## Table of crystals that contain iron with volume per atom and formation energy

The table lists the volume per atom and formation energy of 17 crystals that contain iron. All values were calculated with SevenNet-l3i5 in SevenNet.

```
crystal,volume per atom (Å³),formation energy (eV/atom)
FeN (rock salt),8.5,0.18
FeCo3B2 (Fmm2),8.8,-0.32
FeWMoB2 (Cmmm),10.5,-0.42
Zn2Fe3Co3C2 (P4mm),10.6,-0.06
FeCo2Ge (Heusler),11.8,-0.23
Fe2CoCu (Pmmm),11.9,0.03
Mn6Ga2Fe6AsP (I-42m),12.0,-0.15
FeCoNi3Pt3 (P-4m2),12.7,-0.11
FeCoPt2 (Pmmm),13.3,-0.15
FeCoPd2 (Pmmm),13.4,-0.03
Fe2BSb (P2_1),14.0,0.09
V4Fe4BiAs3 (P-43m),15.1,-0.21
FeCu2MoSb2 (P4mm),16.6,0.26
CaFe2As2 (I4/mmm),16.7,-0.57
SrFe2As2 (I4/mmm),18.3,-0.58
TiFeSb4 (I422),20.3,-0.11
FeSnPb (Ima2),21.0,0.21
```

FeSnPb has the largest volume per atom, with 21.0 Å³. FeN has the smallest, with 8.5 Å³. For these crystals, knowing the formation energy does not help to guess the volume per atom. Take the 3 crystals that contain antimony. Their volumes per atom average 17.0 Å³. The remaining crystals average 13.2 Å³.